Crystals of space group P-6m2 that contain silicon: Fermi velocity, lattice parameter c and volume per atom

The table lists 6 crystals of space group P-6m2 that contain silicon. For each crystal it gives the Fermi velocity, lattice parameter c and volume per atom. All values were calculated with PBE+D3(BJ) in GPAW 26.7.0.

```
crystal	mean Fermi velocity (×10⁵ m/s)	c (Å)	volume per atom (Å³)
MgSiN2	1.73	5.73	12.91
HgSiN2	4.13	5.72	14.54
CuSiN2	5.59	5.19	10.77
SrAlSi	5.78	4.66	24.13
SrCdSi	4.20	4.57	26.24
SrMgSi	2.78	4.52	26.76
```

Crystals with a larger lattice parameter c mostly have a smaller volume per atom. This is a tendency, not a strict rule. Compare MgSiN2 with CuSiN2. The lattice parameter c is larger for MgSiN2, at 5.73 Å against 5.19 Å. The volume per atom of MgSiN2, 12.91 Å³, is nevertheless larger than that of CuSiN2, 10.77 Å³. Of all crystals here, MgSiN2 has the largest lattice parameter c. Its value is 5.73 Å. The smallest lattice parameter c is that of SrMgSi, at 4.52 Å.